### Computed ionisation energy, band gap and electron affinity of films that contain oxygen

I ran r2SCAN calculations in VASP 6.6.1 for 7 films that contain oxygen, and the table gives their ionisation energy, band gap and electron affinity. For the structures, I used the result of a relaxation with PBEsol done before these runs.

| crystal | crystal structure | film | ionisation energy (eV) | band gap (eV) | electron affinity (eV) |
|---|---|---|---|---|---|
| Lu2Si2O7(110) | C2/m | 10.6 Å | 6.932 | 4.71 | 2.23 |
| SiO2(001) | P4_12_12 | 10.6 Å | 8.406 | 4.27 | 4.14 |
| TiO2(001) | – | 9 Å, O at the surface | 6.912 | 3.03 | 3.88 |
| Mg2ZnO3(001) | I4/mmm | 12.7 Å | 4.697 | 2.83 | 1.86 |
| Ta2O5(010) | Cmmm | 13.0 Å | 5.867 | 1.33 | 4.54 |
| Y2TeO2(100) | I4/mmm | 7.8 Å | 2.959 | 1.12 | 1.84 |
| AlInCu2O4(11-20) | R-3m | 4.6 Å | 4.534 | 0.55 | 3.98 |

The highest ionisation energy in the table belongs to SiO2(001) (8.406 eV), the lowest to Y2TeO2(100) (2.959 eV). Crystals with a larger band gap mostly have a higher ionisation energy as well. Against this trend, Lu2Si2O7(110) has an ionisation energy of 6.932 eV, which is lower than the 8.406 eV of SiO2(001), although its band gap of 4.71 eV is larger than the 4.27 eV of SiO2(001).